# Calculated volume per atom and density of crystals that contain nickel

This table brings together the volume per atom and density of 8 crystals that contain nickel. The numbers come from calculations with PBEsol in SIESTA. The mean atomic mass in the table is not a calculated result but follows directly from each formula.

| crystal | structure | volume per atom (Å³) | mean atomic mass (u) | density (g/cm³) |
|---|---|---|---|---|
| AlNi2W | Heusler | 12.59 | 82 | 10.8 |
| Zr2HfNi3Sn3 | Imm2 | 18.61 | 99 | 8.9 |
| Ni3PdSi2 | P-3m1 | 11.52 | 56 | 8.1 |
| Ni3S2 | R32 | 12.93 | 48 | 6.2 |
| Al5Ni3Cu2 | C2/m | 12.94 | 44 | 5.6 |
| Li4Fe3NiO8 | R-3m | 8.13 | 24 | 4.9 |
| Al2Ni | I4/mcm | 13.67 | 38 | 4.6 |
| Al7GaNi4 | R3m | 15.00 | 41 | 4.6 |

We see no clear connection between the mean atomic mass and the volume per atom across these crystals. The volume per atom spans from 8.13 Å³ for Li4Fe3NiO8 up to 18.61 Å³ for Zr2HfNi3Sn3.